This table holds calculated formation energy and lattice parameter a for 7 crystals of space group Fm-3m that contain niobium. The calculations used MACE-MPA-0 as implemented in MACE. Mean atomic mass is taken from the formula, not from the calculations.

| crystal | mean atomic mass (u) | formation energy (eV/atom) | a (Å) |
|---|---|---|---|
| Ba2TiNbO6 | 51 | −3.0882 | 8.20 |
| Ba2ZrNbO6 | 55 | −3.1316 | 8.41 |
| Ti3Nb | 59 | 0.0552 | 6.51 |
| Ba2HfNbO6 | 64 | −3.1939 | 8.37 |
| TaNb3 | 115 | 0.0009 | 6.64 |
| Nb3Au | 119 | 0.0789 | 6.61 |
| NbAu3 | 171 | −0.0016 | 6.60 |

Ti3Nb sits at the bottom in lattice parameter a with 6.51 Å. Ba2ZrNbO6 sits at the top with 8.41 Å. In most cases, the formation energy is lower where the lattice parameter a is larger. Ba2ZrNbO6 runs against this: its lattice parameter a is larger than that of Ba2HfNbO6 (8.41 Å against 8.37 Å), yet its formation energy is higher (−3.1316 eV/atom against −3.1939 eV/atom).